This table collects calculated density and band gap for 8 crystals that contain tin, obtained with optPBE-vdW in VASP 6.6.1.

| crystal | density (g/cm³) | band gap (eV) |
|---|---|---|
| Au3Sn (P6_3/mmc) | 14.6 | 0.0 |
| Sn3TeSe5 (R3) | 5.6 | 0.2 |
| Zn2SiSnSb4 (I-4) | 5.1 | 0.0 |
| Zr3SnO8 (Cm) | 4.8 | 3.5 |
| Sn2SeS3 (R-3m) | 4.5 | 0.6 |
| SiSn (R-3m) | 4.3 | 0.0 |
| SnS2 (CdI2 type) | 4.2 | 1.3 |
| PdSnH6 (R-3) | 3.9 | 0.0 |

Sorting by the band gap gives no clear order in the density.